Calculated lattice parameter a and density of crystals of the CsCl type

Calculations with PBE, carried out in VASP, provide the lattice parameter a and density of the 19 crystals of the CsCl type listed below.

\begin{tabular}{lrr}
\hline
crystal & a (Å) & density (g/cm³) \\
\hline
YHg & 3.7262 & 9.29 \\
LiSm & 3.7838 & 4.82 \\
DyAl & 3.6199 & 6.63 \\
ZnRe & 3.0478 & 14.81 \\
MoPb & 3.4131 & 12.66 \\
CaLi & 3.9433 & 1.27 \\
CuP & 3.0229 & 5.71 \\
CuW & 3.0385 & 14.64 \\
CsV & 4.4275 & 3.52 \\
AlIr & 3.0167 & 13.26 \\
LiY & 3.7182 & 3.10 \\
RePb & 3.3706 & 17.06 \\
BaS & 3.8667 & 4.87 \\
KTi & 4.0235 & 2.25 \\
CoPb & 3.3098 & 12.19 \\
YAu & 3.6030 & 10.15 \\
YSb & 3.8052 & 6.35 \\
SrV & 3.9905 & 3.62 \\
LaS & 3.5750 & 6.21 \\
\hline
\end{tabular}

The data indicate that lattice parameter a and density tend to move in opposite directions. A larger lattice parameter a is mostly accompanied by a lower density. The tendency is not followed by MoPb and CuP. Here MoPb has the larger lattice parameter a, 3.4131 Å compared with 3.0229 Å, while its density of 12.66 g/cm³ is higher than the value of 5.71 g/cm³ for CuP.

A second exception is given by BaS and LiY. Of the two, the larger lattice parameter a belongs to BaS (3.8667 Å, against 3.7182 Å for LiY), while its density of 4.87 g/cm³ is nonetheless higher than the 3.10 g/cm³ of LiY. The lattice parameter a is nearly the same for CuP and AlIr (3.0229 Å and 3.0167 Å), but their densities differ clearly, at 5.71 g/cm³ and 13.26 g/cm³. With PBE, volumes generally come out slightly too large, which makes the densities slightly too low.